The table lists the energy above the bulk, mean nearest-neighbour distance and layer spacing of 17 sheets that contain tungsten, calculated with MACE-MPA-0+D3(BJ) in MACE.

<table>
<tr><th>crystal</th><th>form</th><th>energy above the bulk (J/m²)</th><th>mean nearest-neighbour distance (Å)</th><th>layer spacing (Å)</th></tr>
<tr><td>WTeS</td><td>5 layers</td><td>0.72</td><td>2.5278</td><td>6.66</td></tr>
<tr><td>W2Mo2TeSe7</td><td>2 layers</td><td>0.51</td><td>2.5438</td><td>6.62</td></tr>
<tr><td>WTeSe</td><td>2 layers</td><td>0.68</td><td>2.6097</td><td>6.61</td></tr>
<tr><td>WSe2</td><td>3 layers</td><td>0.52</td><td>2.5407</td><td>6.60</td></tr>
<tr><td>WMoTeS3</td><td>2 layers</td><td>0.52</td><td>2.4547</td><td>6.56</td></tr>
<tr><td>WMo2Se6</td><td>2 layers</td><td>0.51</td><td>2.5331</td><td>6.54</td></tr>
<tr><td>WMoSe3S</td><td>2 layers</td><td>0.50</td><td>2.4745</td><td>6.46</td></tr>
<tr><td>W2MoSe3S3</td><td>2 layers</td><td>0.51</td><td>2.4486</td><td>6.38</td></tr>
<tr><td>W3Se2S4</td><td>2 layers</td><td>0.52</td><td>2.4344</td><td>6.36</td></tr>
<tr><td>WMo2Se3S3</td><td>2 layers</td><td>0.54</td><td>2.4470</td><td>6.34</td></tr>
<tr><td>WMo3Se4S4</td><td>2 layers</td><td>0.54</td><td>2.4461</td><td>6.26</td></tr>
<tr><td>W4Se3S5</td><td>2 layers</td><td>0.52</td><td>2.4394</td><td>6.22</td></tr>
<tr><td>W2SeS3</td><td>2 layers</td><td>0.52</td><td>2.4268</td><td>6.20</td></tr>
<tr><td>W2MoSeS5</td><td>2 layers</td><td>0.52</td><td>2.4183</td><td>6.18</td></tr>
<tr><td>W2MoS6</td><td>2 layers</td><td>0.51</td><td>2.4029</td><td>6.06</td></tr>
<tr><td>W4MoS10</td><td>2 layers</td><td>0.50</td><td>2.4045</td><td>6.04</td></tr>
<tr><td>Cu2WSe2S2</td><td>2 layers</td><td>0.50</td><td>2.3028</td><td>5.29</td></tr>
</table>

Crystals with a larger mean nearest-neighbour distance mostly had a larger layer spacing as well. Against this, WTeSe had a larger mean nearest-neighbour distance than WTeS (2.6097 Å and 2.5278 Å), while its layer spacing was smaller (6.61 Å and 6.66 Å). Likewise, WMo3Se4S4 showed the larger mean nearest-neighbour distance (2.4461 Å, compared with 2.4344 Å for W3Se2S4), while its layer spacing was smaller (6.26 Å, compared with 6.36 Å). Across the table, the mean nearest-neighbour distance ranged from 2.3028 Å for Cu2WSe2S2 to 2.6097 Å for WTeSe.